vdW-DF-cx calculations in SIESTA give the minimum direct gap and mean nearest-neighbour distance shown below for 15 crystals that contain scandium.

```
crystal        structure  minimum direct gap (eV)  mean nearest-neighbour distance (Å)
LuScSi2O7             C2                     4.83                               1.7363
YScO3                R32                     4.44                               2.1466
LiScNbAlO6            Pm                     3.76                               1.8970
Sc4ZnCdO8          F-43m                     3.08                               2.0841
CuScO2              R-3m                     2.34                               1.9084
ScGa2N3             P3m1                     2.06                               1.9881
Ca2ScTaO6         P4/mmm                     1.81                               2.1041
ScCuSe2             R-3m                     1.55                               2.3863
ScNiSb      half-Heusler                     1.30                               2.6271
YScIn2N4             R3m                     1.28                               2.3237
ScPdSb      half-Heusler                     1.14                               2.7411
LuScO3            I4/mcm                     0.80                               2.1456
Sc2AlGaN4         P4/mmm                     0.77                               2.1449
ScPdAs      half-Heusler                     0.71                               2.6388
Sc2SnTe4           I-4m2                     0.37                               2.9020
```

Crystals whose mean nearest-neighbour distance is larger tend to have a smaller minimum direct gap. This does not hold for YScO3 and ScGa2N3. Although YScO3 has the larger mean nearest-neighbour distance (2.1466 Å against 1.9881 Å), its minimum direct gap of 4.44 eV is larger than the 2.06 eV of ScGa2N3.